We calculated the change in volume per atom and distance to the site's neighbours for 10 point defects in crystals that contain tin with MACE-MPA-0 in MACE. The results are given in the table.

| crystal | crystal structure | defect | change in volume (%) | mean distance to neighbours (Å) |
|---|---|---|---|---|
| ZnSnP2 | I-42d | Ni-doped, cell of 40 atoms | -2.4 | 2.2327 |
| SnO2 | rutile | 6.25% P | 5.7 | 2.3489 |
| GeSn5 | Cm | Al-doped, cell of 24 atoms | -1.5 | 2.6975 |
| Ti2Sn | P6_3/mmc | 12.5% Sb | -0.2 | 2.9226 |
| SiGe4Sn3 | P-43m | 6.25% P | -0.8 | 2.5449 |
| Ge7Sn | Pmm2 | Sb-doped, cell of 32 atoms | 0.2 | 2.6614 |
| Ge5Sn | Imm2 | 4% As, +1.6% biaxial strain in the (100) plane | -0.1 | 2.6128 |
| Mg2GeSnO6 | R3 | Al-doped, cell of 40 atoms | -1.7 | 1.9581 |
| Si2Ge3Sn | P3m1 | Sb-doped, cell of 36 atoms | 1.4 | 2.6777 |
| Sn5C3 | P-43m | 16.7% Si | 6.4 | 2.5876 |

The change in volume per atom was largest for Sn5C3 with 16.7% Si and smallest for Ni-doped ZnSnP2, with values of 6.4 % and -2.4 %. The distance to the site's neighbours did not follow the change in volume per atom in any clear way here. Averaged over the 6 crystals that contain germanium, the change in volume per atom was -0.4 %. The remaining crystals averaged 2.4 %.